Minimum direct gap, electron affinity and ionisation energy for a set of films with (110) faces

The table below lists the minimum direct gap, electron affinity and ionisation energy of 15 films with (110) faces, all of which were calculated with HSE06+D3(BJ) in VASP 6.6.1. Structural relaxation had already been carried out with PBEsol before these values were calculated.

| crystal | crystal structure | film | minimum direct gap (eV) | electron affinity (eV) | ionisation energy (eV) |
|---|---|---|---|---|---|
| LiCl(110) | rock salt | 3.6 Å | 6.456 | 1.5 | 7.97 |
| ZnS(110) | zinc blende | 5.7 Å | 3.679 | 3.3 | 6.68 |
| Zn5Se2S3(110) | – | 10 Å, Se at the surface | 3.251 | 3.1 | 6.32 |
| Zn5S3O2(110) | – | 10 Å, O at the surface | 2.497 | 3.7 | 6.18 |
| GaCuSe2(110) | I-42d | 5.9 Å | 1.832 | 4.5 | 6.00 |
| SiC(110) | zinc blende | 15.4 Å, H-capped | 2.628 | 3.1 | 5.71 |
| CuI(110) | zinc blende | 10.6 Å | 2.943 | 2.6 | 5.57 |
| BAs(110) | – | 14 Å, As at the surface | 2.327 | 4.5 | 5.50 |
| CdGeAs2(110) | I-42d | 8.4 Å | 1.408 | 4.2 | 5.35 |
| LiAsSe2(110) | C2/m | 16.3 Å | 0.472 | 4.8 | 5.32 |
| AlSb(110) | zinc blende | 6.5 Å | 0.892 | 5.0 | 5.25 |
| InAs(110) | zinc blende | 12.9 Å | 1.240 | 4.0 | 5.24 |
| SnC(110) | zinc blende | 8.9 Å, H-capped | 2.693 | 2.4 | 5.01 |
| InSb(110) | zinc blende | 11.5 Å | 1.298 | 3.7 | 4.88 |
| SrTe(110) | rock salt | 18.7 Å | 2.202 | 2.5 | 4.63 |

- On the whole, crystals with a larger minimum direct gap tend to have a smaller electron affinity, although the trend is not without exceptions.
- This tendency does not hold everywhere. ZnS(110) has a larger minimum direct gap than SrTe(110) (3.679 eV against 2.202 eV), yet its electron affinity of 3.3 eV is larger than the 2.5 eV of SrTe(110).
- A further exception appears in the comparison of BAs(110) with InSb(110), where the larger minimum direct gap belongs to BAs(110) (2.327 eV as opposed to 1.298 eV) even though the electron affinity of BAs(110), 4.5 eV, is larger than that of InSb(110), 3.7 eV.
- Taking the mean minimum direct gap separately, we obtain 1.362 eV for the 4 crystals that contain arsenic and 2.761 eV for all others.
- Of all the entries, LiCl(110) shows the largest minimum direct gap, namely 6.456 eV, and LiAsSe2(110) the smallest, namely 0.472 eV.